For 12 crystals of space group R-3m, the elastic constant C11 and longitudinal speed of sound were calculated with PBEsol using VASP 6.6.1, and the results are collected below.

```json
[
  {"crystal": "ZrPbN2", "C11 (GPa)": 312.5, "longitudinal speed of sound (km/s)": 5.58},
  {"crystal": "MgGeO2", "C11 (GPa)": 215.2, "longitudinal speed of sound (km/s)": 6.84},
  {"crystal": "Ni2SeS", "C11 (GPa)": 208.3, "longitudinal speed of sound (km/s)": 5.41},
  {"crystal": "AuIrSe2", "C11 (GPa)": 139.9, "longitudinal speed of sound (km/s)": 3.77},
  {"crystal": "CaMgS2", "C11 (GPa)": 125.1, "longitudinal speed of sound (km/s)": 6.89},
  {"crystal": "GaAs", "C11 (GPa)": 121.4, "longitudinal speed of sound (km/s)": 4.76},
  {"crystal": "Pb2HN", "C11 (GPa)": 108.6, "longitudinal speed of sound (km/s)": 3.01},
  {"crystal": "KLuS2", "C11 (GPa)": 101.0, "longitudinal speed of sound (km/s)": 4.38},
  {"crystal": "Bi4Te3", "C11 (GPa)": 75.7, "longitudinal speed of sound (km/s)": 2.88},
  {"crystal": "TlSbTe2", "C11 (GPa)": 71.9, "longitudinal speed of sound (km/s)": 2.98},
  {"crystal": "YTlTe2", "C11 (GPa)": 62.1, "longitudinal speed of sound (km/s)": 3.06},
  {"crystal": "KNaI2", "C11 (GPa)": 22.7, "longitudinal speed of sound (km/s)": 2.64}
]
```

A higher longitudinal speed of sound mostly goes with a higher elastic constant C11, though not in every case. Exceptions exist. One is CaMgS2, whose longitudinal speed of sound of 6.89 km/s is higher than the 5.58 km/s of ZrPbN2, while its elastic constant C11 of 125.1 GPa is lower than the 312.5 GPa of ZrPbN2. The highest elastic constant C11 in the table belongs to ZrPbN2 (312.5 GPa), the lowest elastic constant C11 to KNaI2 (22.7 GPa).